Distance to the site's neighbours and change in volume per atom, computed for point defects in crystals that contain molybdenum

This table lists distance to the site's neighbours and change in volume per atom for 15 point defects in crystals that contain molybdenum, all calculated with PBEsol in VASP 6.6.1.

| crystal | crystal structure | defect | mean distance to neighbours (Å) | change in volume (%) |
|---|---|---|---|---|
| Nb2W2Mo | Cm | 25% Zr | 2.821 | 1.910 |
| AlNiCuMo | P4mm | 25% Ag | 2.724 | 3.103 |
| MoN | P6_3mc | 12.5% S | 2.330 | 5.678 |
| MoSi4C5 | R3m | 20% N | 2.101 | 2.689 |
| NbW2MoSi8 | Cmmm | 3.12% Ga | 2.657 | 0.422 |
| Al5CuWMo | P4/mmm | 5% Ge | 2.752 | -0.042 |
| TaWMo2P4 | Amm2 | 25% S | 2.453 | -0.183 |
| WMoAs2P2 | Cm | 8.33% Te | 2.630 | 1.329 |
| MoO3 | ReO3 type | Ta-doped, cell of 32 atoms | 1.953 | 1.337 |
| W5Mo3 | C2/m | 11.1% Re | 2.721 | -0.195 |
| TaWMo2N4 | P3m1 | 25% B | 2.220 | 2.994 |
| Re2MoO9 | Cmmm | 5.56% F | 1.992 | 0.507 |
| Mo2Si3Ge | Amm2 | 5.56% In | 2.719 | 1.802 |
| KMo3S3 | P6_3/m | Nb-doped, cell of 28 atoms | 2.647 | 0.453 |
| Mo | bcc | 6.25% W | 2.714 | 0.084 |

There's no obvious trend connecting distance to the site's neighbours with change in volume per atom in these data. AlNiCuMo with 25% Ag and Al5CuWMo with 5% Ge have nearly the same distance to the site's neighbours, 2.724 Å and 2.752 Å, but their change in volume per atom differs clearly: 3.103 % against -0.042 %.